For 11 crystals of space group C2/m, the shear modulus and Poisson's ratio were computed at the rigid-ion Morse level with LAMMPS. The table gives the results.

| crystal | shear modulus (GPa) | Poisson's ratio |
|---|---|---|
| Mg4ZrSiO8 | 62.50 | 0.311 |
| Er2Si2O7 | 68.22 | 0.300 |
| Zn2GeSnO6 | 79.03 | 0.283 |
| ScAlO3 | 85.15 | 0.307 |
| Al4SnO8 | 86.50 | 0.300 |
| Ca2ZrTiO6 | 91.15 | 0.288 |
| Al4GeO8 | 97.64 | 0.291 |
| Al4SiO8 | 100.16 | 0.288 |
| Mg5Zn2O7 | 104.14 | 0.251 |
| GeO2 | 111.95 | 0.284 |
| Ti3GeO8 | 138.72 | 0.257 |

Ti3GeO8 reaches the highest shear modulus in the table (138.72 GPa), while Mg4ZrSiO8 has the lowest (62.50 GPa). The shear modulus and the Poisson's ratio tend to move in opposite directions. Where the shear modulus is higher, the Poisson's ratio is mostly lower.

An exception appears between Al4GeO8 (shear modulus 97.64 GPa, Poisson's ratio 0.291) and Zn2GeSnO6 (shear modulus 79.03 GPa, Poisson's ratio 0.283). The shear modulus is higher for Al4GeO8, but its Poisson's ratio is higher. Each step in Al4SiO8 100.16 GPa, Al4GeO8 97.64 GPa, Al4SnO8 86.50 GPa takes one element one period further down its group, and each step lowers the shear modulus.